Table of mean nearest-neighbour distance and formation energy for crystals of three elements

Calculated values of mean nearest-neighbour distance and formation energy for 12 crystals of three elements follow. Method: MACE-MPA-0, program: MACE 0.3.16. Unlike the other columns, mean atomic mass follows directly from the formula.

```
crystal            mean nearest-neighbour distance (Å)  mean atomic mass (u)  formation energy (eV/atom)
SnPb3S4 (P4/mmm)                                  2.96                 108.6                     -0.5053
Ga2HgSe4 (I-4)                                    2.50                  93.7                     -0.5236
Pd4SiGe (P-6m2)                                   2.57                  87.7                     -0.4669
TaCuS2 (P6_3mc)                                   2.31                  77.2                     -0.7782
Si3Ge4Sn (Cc)                                     2.44                  61.7                      0.0618
NaLaS2 (R-3m)                                     2.93                  56.5                     -1.8685
Ti3V5Cr16 (P-43m)                                 2.52                  51.3                     -0.0233
SrZrO3 (R3m)                                      2.19                  45.4                     -3.3559
InAlN2 (R3m)                                      1.96                  42.5                     -0.5951
ZrTiN2 (R-3m)                                     2.19                  41.8                     -1.7079
TiSi3O8 (Cmmm)                                    1.80                  21.7                     -2.8386
Li7AgO4 (P-43m)                                   2.06                  18.4                     -1.5949
```

Crystals with a higher mean atomic mass mostly have a larger mean nearest-neighbour distance as well. Compare Ga2HgSe4 with NaLaS2: mean atomic mass 93.7 u and 56.5 u, mean nearest-neighbour distance 2.50 Å and 2.93 Å. Here the higher mean atomic mass comes with the smaller mean nearest-neighbour distance. TaCuS2 and Ti3V5Cr16 also go against the tendency. The mean atomic mass of TaCuS2 is higher, 77.2 u compared with 51.3 u, while the mean nearest-neighbour distance of TaCuS2 is smaller, 2.31 Å compared with 2.52 Å for Ti3V5Cr16. Of all entries, SnPb3S4 reaches the largest mean nearest-neighbour distance (2.96 Å), while TiSi3O8 has the smallest (1.80 Å).